## Band gap and density for a set of crystals of space group R3c

This table collects band gap and density for 15 crystals of space group R3c, each calculated with PBEsol in the unnamed code.

\begin{tabular}{lrr}
\hline
crystal & band gap (eV) & density (g/cm³) \\
\hline
MgZrO3 & 4.8 & 4.750 \\
ZnSiO3 & 3.7 & 5.588 \\
InBiO3 & 3.0 & 8.613 \\
CaTiO3 & 2.8 & 4.026 \\
NaNbO3 & 2.7 & 4.563 \\
MgPbO3 & 1.0 & 7.661 \\
GaBiS3 & 0.9 & 5.697 \\
NaNbS3 & 0.7 & 3.354 \\
NaBiO3 & 0.6 & 6.992 \\
CaHgCl3 & 0.0 & 4.169 \\
RuBiO3 & 0.0 & 10.095 \\
TiGaO3 & 0.0 & 5.403 \\
VFeO3 & 0.0 & 5.328 \\
CaHgI3 & 0.0 & 5.418 \\
SrHgBr3 & 0.0 & 5.110 \\
\hline
\end{tabular}

RuBiO3 and NaNbS3 mark the two ends of the range in density, with 10.095 g/cm³ and 3.354 g/cm³. No clear trend links density to band gap in this set. The mean density is 7.849 g/cm³ among the 4 crystals that contain bismuth and 5.034 g/cm³ among the others. PBEsol usually gives band gaps smaller than those measured.